We calculated the minimum direct gaps of 14 crystals that contain selenium with LAK, running the calculations in VASP. The table gathers the results. The geometry of each crystal comes from an earlier relaxation with PBEsol, a separate method. Note the difference in origin: the mean atomic mass follows from the formula, not from the calculations.

| crystal | mean atomic mass (u) | minimum direct gap (eV) |
|---|---|---|
| HgPbSe2 (P3m1) | 141 | 0.98 |
| SnPb4Se5 (R-3m) | 134 | 0.61 |
| VTl3Se4 (I-43m) | 122 | 1.84 |
| CaPb3Se2S2 (P4/mmm) | 110 | 0.82 |
| ZrHfGe2Se8 (C222) | 87 | 0.51 |
| CsRb3Se6 (Cm) | 86 | 1.32 |
| MgPbSeS (P3m1) | 86 | 2.04 |
| CdCu2SnSe4 (I-42m) | 84 | 0.20 |
| Mn2TeSe (P-6m2) | 79 | 1.08 |
| Ga2Se3 (Cc) | 75 | 1.94 |
| LaCuSeO (P4/nmm) | 74 | 1.99 |
| Zn6Cd2SeS7 (Cm) | 58 | 2.47 |
| YHSe (P-6m2) | 56 | 2.54 |
| Mg3Zn5SeS7 (P3m1) | 44 | 2.77 |

Start by finding the ends of the range. Mg3Zn5SeS7 has the largest minimum direct gap in the table, 2.77 eV, and CdCu2SnSe4 has the smallest minimum direct gap, 0.20 eV. Sort the rows by minimum direct gap and the mean atomic mass mostly drops as you go, so a larger minimum direct gap usually means a lower mean atomic mass. Not every pair follows this rule. VTl3Se4 has a larger minimum direct gap than CdCu2SnSe4 (1.84 eV against 0.20 eV), yet its mean atomic mass is higher: 122 u against 84 u. If we take only the crystals that contain sulfur, there are 4 of them, and their mean minimum direct gap is 2.02 eV. The remaining ones come to 1.30 eV.